The table lists 7 silicon-doped crystals with their maximum atomic spin moment and gap between filled and empty levels, calculated with r2SCAN in VASP.

\begin{tabular}{lrrrr}
\hline
crystal & crystal structure & defect & max. spin moment of an atom (μB) & gap between filled and empty levels (eV) \\
\hline
Li4HN & I4\_1/a & Si-doped, cell of 60 atoms & 0.21 & 0.75 \\
BiSbTeSe2 & – & Si-doped, sheet, cell of 35 atoms & 0.17 & 0.29 \\
BeS & zinc blende & Si-doped, cell of 54 atoms & 0.41 & 0.00 \\
Na3P & P6\_3/mmc & Si-doped, cell of 24 atoms & 0.18 & 0.00 \\
Rb3As5O9 & P31m & Si-doped, cell of 34 atoms & 0.24 & 2.34 \\
AlN & zinc blende & Si-doped, cell of 32 atoms & 0.21 & 0.00 \\
RbNa2BO3 & Pmmn & Si-doped, cell of 28 atoms & 0.16 & 1.58 \\
\hline
\end{tabular}

Knowing the maximum atomic spin moment of a crystal in this table says little about its gap between filled and empty levels.